## Volume per atom, minimum optical phonon frequency and maximum zone-centre phonon frequency without LO shift of crystals that contain silicon from calculation

The table lists 11 crystals that contain silicon with their volume per atom, minimum optical phonon frequency and maximum zone-centre phonon frequency without LO shift, calculated with MACE-MPA-0+D3(BJ) in MACE.

| crystal | structure | volume per atom (Å³) | min. optical phonon at Γ (cm⁻¹) | max. phonon at Γ, no LO shift (cm⁻¹) |
|---|---|---|---|---|
| CoSi | P2_13 | 10.43 | 197.5 | 441 |
| SiGeO4 | Cmmm | 8.72 | 187.1 | 879 |
| SiGe5N8 | I-4 | 11.22 | 149.9 | 855 |
| HfSi2SnO8 | P2 | 11.07 | 107.8 | 907 |
| Si3CO8 | C2 | 11.64 | 74.2 | 1154 |
| Si3As2O9 | P6_3/m | 13.82 | 63.9 | 1052 |
| La2SiGeO7 | Cm | 15.25 | 52.5 | 922 |
| Zr2Hf4SiGeO16 | P-4m2 | 12.35 | −70.8 | 930 |
| Hf2SiGeO8 | R3m | 24.30 | −103.2 | 985 |
| WSiGe2O8 | P3m1 | 21.99 | −155.6 | 1087 |
| Si2SnPbO8 | Imm2 | 10.63 | −217.7 | 814 |

The maximum zone-centre phonon frequency without LO shift and the volume per atom tend to rise together: a higher maximum zone-centre phonon frequency without LO shift usually means a larger volume per atom. Si3CO8 and La2SiGeO7 go against this tendency: Si3CO8 has the higher maximum zone-centre phonon frequency without LO shift (1154 cm⁻¹ against 922 cm⁻¹), yet its volume per atom, 11.64 Å³, is smaller than that of La2SiGeO7, 15.25 Å³. The volume per atom ranges from 8.72 Å³ for SiGeO4 to 24.30 Å³ for Hf2SiGeO8.

The phonon table lists imaginary frequencies as negative values. Where such values appear, the structure cannot be stable in the form used for the calculation.